The numbers in this table are calculated, not measured: net spin moments per atom for 12 crystals that contain niobium, from HSE06 runs in VASP. The crystal structures were relaxed beforehand with PBE. Mean atomic mass comes straight from the formula, not from the calculations.

```
crystal               mean atomic mass (u)  net moment per atom (μB)
Li2NbMn3O8 (C2/m)                       29                      0.29
TiNbV2O8 (C2/m)                         31                      0.25
TiNbVO6 (Cm)                            32                      0.22
ZrTi2NbO8 (C222)                        34                      0.08
TaNb2VO8 (Cmmm)                         45                      0.32
Sr2NbRuO6 (P4/mmm)                      47                      0.11
Ba4Nb2AlFeO12 (Amm2)                    50                      0.25
Ba2NbFeO6 (P4/mmm)                      52                      0.50
SrNbCrPbO6 (F-43m)                      54                      0.30
Ba2NbRuO6 (P4/mmm)                      56                      0.11
Nb2CrWN4 (P-3m1)                        60                      0.14
TaNb2VSe8 (Cmmm)                        87                      0.23
```

There is no obvious pattern linking mean atomic mass to net spin moment per atom among these crystals. The net spin moment per atom runs from 0.08 μB for ZrTi2NbO8 up to 0.50 μB for Ba2NbFeO6. One caveat: calculations of this type can't tell whether all of these crystals can be made, and some are only on paper.